Calculated band gap and electron affinity of films that contain indium

Listed are 18 films that contain indium with their band gap and electron affinity, as calculated with PBE in SIESTA 5.4.2. Structures had previously been relaxed with PBEsol.

| crystal | crystal structure | film | band gap (eV) | electron affinity (eV) |
|---|---|---|---|---|
| InAuSe2(11-20) | R3m | 4.3 Å | 1.869 | 3.60 |
| ScInN2(110) | P4/mmm | 4.5 Å | 0.150 | 3.49 |
| Ga3In2As5(100) | I-4m2 | 8.2 Å | 0.996 | 3.76 |
| ScAlInN3(11-20) | P3m1 | 9.4 Å | 0.424 | 3.56 |
| Sc2InN3(010) | Immm | 9.1 Å | 1.199 | 2.66 |
| AlGaIn2As4(010) | Cm | 4.2 Å | 1.712 | 3.41 |
| GaInBi2(11-20) | P3m1 | 4.6 Å | 1.161 | 3.21 |
| Al2GaIn2P5(11-20) | R3m | 4.0 Å | 2.034 | 3.56 |
| GaInAs2(11-20) | R3m | 8.3 Å | 1.183 | 3.71 |
| AlInO3(11-20) | R3c | 5.2 Å | 1.677 | 4.71 |
| InP(110) | zinc blende | 12.5 Å | 1.276 | 3.78 |
| AlIn4As2P3(11-20) | R3m | 4.2 Å | 1.858 | 3.46 |
| Ga2InP3(010) | Imm2 | 17.7 Å | 0.864 | 4.25 |
| Al2In3P5(11-20) | R3m | 8.1 Å | 1.381 | 3.97 |
| InN(11-20) | wurtzite | 3.5 Å | 1.280 | 4.11 |
| AlGaIn3As5(11-20) | R3m | 4.2 Å | 1.714 | 3.41 |
| GaIn4Sb3As2(11-20) | R3m | 8.9 Å | 0.929 | 3.65 |
| GaInO3(100) | C2/m | 12.7 Å | 1.808 | 4.80 |

Sc2InN3(010) has the smallest electron affinity (2.66 eV), and GaInO3(100) the largest (4.80 eV). Across the table, band gap does not follow electron affinity in any evident way. Crystals that contain scandium, 3 in number, average an electron affinity of 3.24 eV, the others 3.83 eV. The electron affinity of InAuSe2(11-20) (3.60 eV) is close to that of GaIn4Sb3As2(11-20) (3.65 eV), while the band gap is 1.869 eV and 0.929 eV respectively.